## Calculated band gaps of crystals of four elements

For 12 crystals of four elements, band gaps were calculated with HSE06, using the unnamed code. The crystal structures were relaxed beforehand with PBE. The mean atomic mass is not a calculated result. It follows from the formula.

| crystal | structure | mean atomic mass (u) | band gap (eV) |
|---|---|---|---|
| Ba2CaMoO6 | I4/m | 50.7 | 3.5 |
| Sc4Zr2TiO12 | R-3 | 31.7 | 4.6 |
| KLuTi2O6 | Amm2 | 40.6 | 4.0 |
| HfTi2PbO6 | P4/mmm | 57.7 | 0.0 |
| Ba2TaRuO6 | P4/mmm | 65.3 | 0.0 |
| Ba2NbGaO6 | Pmm2 | 53.3 | 2.4 |
| Cs4NbBiCl12 | R-3m | 69.9 | 1.3 |
| Sr2ScVO6 | I4/m | 36.7 | 2.7 |
| Cu2ZnSnS4 | I-4 | 54.9 | 1.1 |
| ScAl2BiO6 | R32 | 40.4 | 3.6 |
| Ba2TaBiO6 | P4/mmm | 76.1 | 0.0 |
| Hf2AlCuO6 | R3 | 54.4 | 3.6 |

A smaller band gap is mostly found in crystals whose mean atomic mass is higher. Hf2AlCuO6 does not fit this trend. Its mean atomic mass is higher than that of Sr2ScVO6 (54.4 u against 36.7 u), yet its band gap is larger (3.6 eV against 2.7 eV). Cs4NbBiCl12 is also an exception. Its mean atomic mass is higher than that of HfTi2PbO6 (69.9 u against 57.7 u), yet its band gap is larger (1.3 eV against 0.0 eV). The mean atomic mass barely separates Cu2ZnSnS4 from Hf2AlCuO6 (54.9 u, 54.4 u). The band gap does: 1.1 eV for Cu2ZnSnS4, 3.6 eV for Hf2AlCuO6. Averaged over the 3 crystals that contain scandium, the band gap is 3.6 eV. The remaining crystals average 1.8 eV.